## Poisson's ratio, formation energy and Debye temperature of crystals of three elements

For 12 crystals of three elements, we worked out the Poisson's ratio, formation energy and Debye temperature. The method was PBE, and the program was VASP. The table shows the values. We did not calculate the mean atomic mass. It comes directly from the formula of each crystal.

```
crystal,Poisson's ratio,formation energy (eV/atom),elastic Debye temperature (K),mean atomic mass (u)
Na2NiF6 (Fm-3m),0.294,-2.095,297,24
CdZnS2 (P-4m2),0.328,-0.702,274,60
AgIrRu2 (Pmmm),0.265,0.364,385,126
Hf2P2S (P-3m1),0.303,-0.818,235,90
Si5PbC6 (P31m),0.178,0.071,803,35
Ta4Si3C (Pm-3m),0.291,0.108,381,103
Mg2PbSe3 (P-3m1),0.259,-0.982,272,82
Mg4PBr5 (P-62m),0.335,-1.249,201,53
Sc3AlN4 (P4/mmm),0.193,-1.650,909,27
K2InTl (F-43m),0.315,-0.072,113,99
Ga2InN3 (P6_3mc),0.274,-0.212,499,49
BaTiO3 (cubic perovskite),0.230,-3.070,594,47
```

The Debye temperature and the Poisson's ratio tend to move in opposite directions. A crystal with a higher Debye temperature usually has a lower Poisson's ratio. Ta4Si3C and Mg2PbSe3 go against this trend. The Debye temperature of Ta4Si3C is higher (381 K against 272 K). But its Poisson's ratio is higher (0.291 against 0.259). One more exception is CdZnS2 compared with Hf2P2S. Its Debye temperature is higher, 274 K against 235 K. Its Poisson's ratio is higher, 0.328 against 0.303.